Below, the density and lattice parameter a of 11 crystals of space group P2_13 are shown. These values were obtained from r2SCAN calculations in the unnamed code. No calculation gives the mean atomic mass. It is read from the formula.

| crystal | mean atomic mass (u) | density (g/cm³) | a (Å) |
|---|---|---|---|
| AlCo | 43.0 | 6.1 | 4.548 |
| IrSi | 110.2 | 13.8 | 4.732 |
| OsSi | 109.2 | 13.5 | 4.758 |
| VGe | 61.8 | 7.2 | 4.842 |
| RuGe | 86.8 | 10.1 | 4.854 |
| AlPt | 111.0 | 12.7 | 4.880 |
| OsGe | 131.4 | 14.8 | 4.904 |
| WGe | 128.2 | 13.9 | 4.971 |
| PtGe | 133.9 | 13.5 | 5.091 |
| GeSeO | 55.9 | 6.3 | 5.620 |
| NiSbS | 70.8 | 6.8 | 5.933 |

Of all entries, the lattice parameter a of NiSbS is largest (5.933 Å). That of AlCo is smallest (4.548 Å). Between lattice parameter a and mean atomic mass, no clear connection appears in this table. Nearly equal lattice parameter a does not mean equal mean atomic mass here. RuGe has 4.854 Å and 86.8 u. OsGe has 4.904 Å and 131.4 u.